Fermi velocities computed for a set of crystals of three elements

We calculated the Fermi velocities of 11 crystals of three elements with r2SCAN. The runs were done in VASP 6.6.1. The table below collects the results. All structures had been relaxed with PBEsol before these calculations. Unlike the other columns, the mean atomic mass comes from the formula.

```
crystal  structure  mean Fermi velocity (×10⁵ m/s)  mean atomic mass (u)
CoAuSn2      P-3m1                            6.77                 123.3
Co2PF         R-3m                            2.84                  42.0
Cd2TeSe       R-3m                            4.50                 107.8
LiTiS2       P-3m1                            3.88                  29.7
Ti2GaRh       Pmmm                            3.04                  67.1
Co2AsI       P-6m2                            3.21                  79.9
AlAuSn2      P-3m1                            7.65                 115.3
TaNbMo2       P2/m                            6.49                 116.4
AuBiTe2       P3m1                            4.61                 165.3
TaW2Mo        Cmm2                            7.62                 161.1
Cu2AuSn      P-6m2                           10.20                 110.7
```

Crystals with a higher Fermi velocity tend to have a higher mean atomic mass. The trend is not strict. Cu2AuSn and AuBiTe2 run against this trend. Cu2AuSn has the higher Fermi velocity (10.20 ×10⁵ m/s against 4.61 ×10⁵ m/s). Yet its mean atomic mass is lower (110.7 u against 165.3 u).